## Calculated lattice parameter a and lattice parameter b for crystals of space group P2/m

The table lists lattice parameter a and lattice parameter b for 6 crystals of space group P2/m, calculated with r2SCAN+D4 in VASP. Unlike the other columns, the mean atomic mass needs no calculation: the formula fixes it.

| crystal | a (Å) | mean atomic mass (u) | b (Å) |
|---|---|---|---|
| CaCdI4 | 7.0297 | 110 | 4.3657 |
| BiSbTe3 | 7.5337 | 143 | 4.3394 |
| Bi4Te4SeS | 7.4176 | 146 | 4.2817 |
| CaCdBr4 | 6.3705 | 79 | 4.1121 |
| GaInCu2O4 | 5.4497 | 47 | 3.1231 |
| GaInAg2O4 | 5.4380 | 58 | 3.1210 |

Of all entries, CaCdI4 has the largest lattice parameter b at 4.3657 Å, while GaInAg2O4 has the smallest at 3.1210 Å. The lattice parameter a and the lattice parameter b tend to rise together, with some exceptions. BiSbTe3 and CaCdI4 run against this: BiSbTe3 has the larger lattice parameter a (7.5337 Å against 7.0297 Å), yet its lattice parameter b is smaller, 4.3394 Å against 4.3657 Å.